## Crystals of the CsCl type with their calculated volume per atom and shortest interatomic distance

Below are 8 crystals of the CsCl type with their volume per atom and shortest interatomic distance. The values come from r2SCAN calculations run in the unnamed code. Unlike the other columns, the mean atomic mass needs no calculation. The formula fixes it.

| crystal | mean atomic mass (u) | volume per atom (Å³) | shortest distance (Å) |
|---|---|---|---|
| TiSb | 84.8 | 19.7 | 2.949 |
| TiP | 39.4 | 14.5 | 2.660 |
| TiAs | 61.4 | 16.1 | 2.757 |
| CsI | 129.9 | 49.0 | 3.993 |
| LiF | 13.0 | 8.0 | 2.179 |
| ZnCu | 64.5 | 12.4 | 2.528 |
| AlRu | 64.0 | 13.3 | 2.583 |
| AlNi | 42.8 | 11.7 | 2.480 |

The shortest interatomic distance ranges from 2.179 Å for LiF to 3.993 Å for CsI. Here the shortest interatomic distance follows the volume per atom without exception. Ranking the crystals by one gives the same ranking by the other. Down the group, the shortest interatomic distance rises at each step: TiP 2.660 Å, TiAs 2.757 Å, TiSb 2.949 Å.